## Debye temperature, elastic constant C12 and Grüneisen parameter for a set of crystals that contain aluminium

Each row is one of 12 crystals that contain aluminium. The columns give the Debye temperature, elastic constant C12 and Grüneisen parameter. These were calculated in Quantum ESPRESSO with PBEsol.

| crystal | structure | elastic Debye temperature (K) | C12 (GPa) | Grüneisen parameter at 300 K |
|---|---|---|---|---|
| AlCuIr2 | P4/mmm | 377 | 122 | 2.1 |
| Al2CdTe4 | I-4 | 194 | 19 | 0.6 |
| AlBP2 | P-4m2 | 702 | 33 | 0.6 |
| Al2S3 | R-3c | 563 | 70 | 1.2 |
| ScAlAu2 | Heusler | 200 | 122 | 2.6 |
| HfAl3 | Cu3Au type | 421 | 73 | 1.7 |
| SrAlSiH | P3m1 | 455 | 42 | 1.2 |
| AlCuTe2 | I-42d | 243 | 46 | 0.8 |
| AlBPN | R3m | 910 | 80 | 0.7 |
| Ti3AlC | Pm-3m | 688 | 71 | 1.2 |
| Sc2AlN3 | P-3m1 | 925 | 123 | 1.8 |
| Al2PN | R3m | 600 | 63 | 0.8 |

The elastic constant C12 is highest for Sc2AlN3 (123 GPa) and lowest for Al2CdTe4 (19 GPa). The elastic constant C12 and the Grüneisen parameter tend to rise together. A higher elastic constant C12 mostly goes with a larger Grüneisen parameter. Compare AlBPN and SrAlSiH. AlBPN has a higher elastic constant C12, 80 GPa against 42 GPa. Yet its Grüneisen parameter is smaller, 0.7 against 1.2.